This entry recorded the maximum shift of a host atom, outward shift of the neighbours and defect formation energy of 7 point defects in crystals that contain titanium. All values were calculated at the PBE level with VASP 6.6.1.

| crystal | crystal structure | defect | max. shift of a host atom (Å) | mean outward shift of neighbours (Å) | defect formation energy (eV) |
|---|---|---|---|---|---|
| Hf2TiCN2 | Imm2 | C-on-N antisite (site 2 of 2), cell of 30 atoms | 0.046 | -0.02 | 1.56 |
| ZrTi2N3 | P-3m1 | Zr vacancy, cell of 23 atoms | 0.096 | 0.05 | 2.64 |
| Ti2Ni | antifluorite | Ti-on-Ni antisite, cell of 24 atoms | 0.059 | 0.06 | 2.68 |
| Ti3Ir | Pm-3n | Ti-on-Ir antisite, cell of 32 atoms | 0.068 | 0.07 | 0.68 |
| TiVC2 | R-3m | C vacancy, cell of 27 atoms | 0.130 | 0.10 | -0.04 |
| HfTi3O8 | P2 | Ti vacancy (site 2 of 3), cell of 23 atoms | 0.297 | 0.18 | 14.98 |
| Ti2VGeO8 | Cmm2 | O vacancy (site 3 of 4), cell of 23 atoms | 0.429 | 0.29 | 3.72 |

No crystal in the table exceeded the O vacancy in Ti2VGeO8 in outward shift of the neighbours, which came to 0.29 Å, and none fell below the C-on-N antisite in Hf2TiCN2, at -0.02 Å. A larger outward shift of the neighbours mostly went together with a larger maximum shift of a host atom. The tendency did not hold for the Ti-on-Ni antisite in Ti2Ni and the Zr vacancy in ZrTi2N3. With a larger outward shift of the neighbours (0.06 Å against 0.05 Å), the Ti-on-Ni antisite in Ti2Ni nevertheless had the smaller maximum shift of a host atom of the two (0.059 Å against 0.096 Å). The energies listed were for neutral defects, where atoms were exchanged with the pure elements.